Crystals of four elements compared by mean nearest-neighbour distance, formation energy and density

The following table collects calculated mean nearest-neighbour distance, formation energy and density for 10 crystals of four elements. We obtain them with PET-OMat-S in UPET 0.3.1. The formula alone fixes the mean atomic mass, so this column does not depend on the calculations.

| crystal | mean nearest-neighbour distance (Å) | formation energy (eV/atom) | mean atomic mass (u) | density (g/cm³) |
|---|---|---|---|---|
| Al2GaAs2N (P3m1) | 2.203 | -0.28 | 47.92 | 4.118 |
| In5AsP3N (Cc) | 2.436 | -0.11 | 75.60 | 5.110 |
| Cd4TeSeS2 (Pm) | 2.624 | -0.56 | 90.04 | 5.066 |
| Nb2NiWMo4 (P4/nmm) | 2.724 | 0.08 | 101.52 | 10.627 |
| La2BeP2Te (P-6m2) | 2.524 | -1.01 | 79.40 | 4.105 |
| ScAl2InN4 (P4/mmm) | 2.157 | -0.83 | 33.72 | 5.276 |
| Ca2SnPBr3 (P4/mmm) | 2.931 | -1.40 | 67.08 | 3.715 |
| TiNiCuW (P4mm) | 2.552 | 0.01 | 88.49 | 10.715 |
| Fe2NiPdPt2 (Cm) | 2.615 | -0.17 | 111.16 | 14.145 |
| Mg4Cd4Te7Se (P3m1) | 2.775 | -0.69 | 94.94 | 4.566 |

Of all entries, Nb2NiWMo4 has the highest formation energy, at 0.08 eV/atom, and Ca2SnPBr3 the lowest formation energy, at -1.40 eV/atom. Crystals with a higher formation energy mostly have a higher density as well. Al2GaAs2N runs against this tendency: its formation energy is higher than that of ScAl2InN4 (-0.28 eV/atom against -0.83 eV/atom), yet its density is lower (4.118 g/cm³ against 5.276 g/cm³). Another exception comes from Nb2NiWMo4 and Fe2NiPdPt2. The formation energy of Nb2NiWMo4 is higher (0.08 eV/atom versus -0.17 eV/atom), yet Nb2NiWMo4 has a lower density than Fe2NiPdPt2, with 10.627 g/cm³ compared with 14.145 g/cm³. Crystals that contain nickel, 3 in this table, reach a mean formation energy of -0.03 eV/atom, while the others average -0.70 eV/atom.